## Effective electron mass and effective hole mass across crystals of space group P312 that contain oxygen

The effective electron mass and effective hole mass below are computed values. We got them with PBE in Quantum ESPRESSO, for 6 crystals of space group P312 that contain oxygen. Don't count the mean atomic mass as a result. It comes from the formula alone.

| crystal | mean atomic mass (u) | electron mass (mₑ) | hole mass (mₑ) |
|---|---|---|---|
| TaPbAsO6 | 62 | 0.5 | 0.62 |
| PbSbAsO6 | 56 | 0.4 | 0.68 |
| HgSbAsO6 | 55 | 0.2 | 1.01 |
| NbPbAsO6 | 52 | 0.6 | 0.64 |
| ScGaCu2O4 | 38 | 0.6 | 2.83 |
| LiNiClO6 | 22 | 2.7 | 4.25 |

Which crystal has the largest effective hole mass? That's LiNiClO6, at 4.25 mₑ. The smallest belongs to TaPbAsO6, at 0.62 mₑ. Put the effective hole mass next to the mean atomic mass. Mostly, when one goes up, the other goes down. But look at PbSbAsO6 and NbPbAsO6. PbSbAsO6 has the larger effective hole mass, 0.68 mₑ against 0.64 mₑ. Yet its mean atomic mass is higher: 56 u against 52 u. Split the table. The 3 crystals that contain lead have a mean effective hole mass of 0.65 mₑ. The others have 2.70 mₑ.

Keep this in mind: some of these crystals exist only on paper. Calculations of this kind do not show which ones can be made.